Zirconium-doped crystals, calculated distance to the site's neighbours, change in volume per atom and density of states near the Fermi level

Below are distance to the site's neighbours, change in volume per atom and density of states near the Fermi level of 10 zirconium-doped crystals. All values were calculated in VASP with r2SCAN.

```
crystal,crystal structure,defect,mean distance to neighbours (Å),change in volume (%),DOS within 0.4 eV of the Fermi level (states/eV per atom)
YSc2N3,P-3m1,"Zr-doped, cell of 24 atoms",2.27,0.073,0.091
TiNbC2,R-3m,"Zr-doped, cell of 28 atoms",2.27,1.982,0.302
NbB2,P6/mmm,"Zr-doped, cell of 24 atoms",2.47,1.300,0.311
Sc2BC2,I4/mmm,"Zr-doped, cell of 25 atoms",2.34,0.013,0.322
LiGa3,Cu3Au type,"Zr-doped, cell of 32 atoms",2.90,0.537,0.331
W7Mo,C2/m,"Zr-doped, cell of 24 atoms",2.80,1.080,0.423
PaPt3,P6_3/mmc,"Zr-doped, cell of 24 atoms",2.91,-1.534,0.452
ScAl2,cubic Laves,"Zr-doped, cell of 24 atoms",3.15,-0.404,0.468
VC,rock salt,"Zr-doped, cell of 32 atoms",2.18,3.023,0.519
NbRh,P4/mmm,"Zr-doped, cell of 32 atoms",2.86,0.785,0.830
```

At 3.15 Å, the distance to the site's neighbours of Zr-doped ScAl2 is the largest distance to the site's neighbours in the table. At 2.18 Å, that of Zr-doped VC is the smallest distance to the site's neighbours. Crystals with a larger distance to the site's neighbours mostly have a smaller change in volume per atom. Zr-doped W7Mo is an exception: its distance to the site's neighbours is larger than that of Zr-doped YSc2N3 (2.80 Å against 2.27 Å), yet its change in volume per atom is larger (1.080 % against 0.073 %). Likewise, Zr-doped NbRh has a larger distance to the site's neighbours than Zr-doped Sc2BC2 (2.86 Å against 2.34 Å), and its change in volume per atom (0.785 %) is nonetheless larger than that of Zr-doped Sc2BC2 (0.013 %).